Using VASP 6.6.1 and the rVV10 method, we computed the formation energies for 8 crystals of space group P3m1 that contain selenium, and the table gathers them in one place. The mean atomic mass was not computed in the calculations but derived from the formula.

\begin{tabular}{lrr}
\hline
crystal & formation energy (eV/atom) & mean atomic mass (u) \\
\hline
Mo2Te3Se & -0.26 & 109 \\
GaGe2SbTeSe4 & -0.24 & 87 \\
Ta3WTe3Se5 & -0.45 & 125 \\
Bi5SbTe3Se3 & -0.26 & 149 \\
Sn2TeSe2S & -0.14 & 93 \\
InGe2SbSe5 & -0.32 & 86 \\
Nb2W2Te4Se3S & -0.40 & 111 \\
Ti3WTe3Se5 & -0.63 & 92 \\
\hline
\end{tabular}

Among these crystals, no consistent link between the formation energy and the mean atomic mass stands out. Of the crystals in the table, 3 contain tungsten. Their mean formation energy is -0.49 eV/atom, against -0.24 eV/atom for the others. The formation energy ranges from -0.63 eV/atom for Ti3WTe3Se5 up to -0.14 eV/atom for Sn2TeSe2S.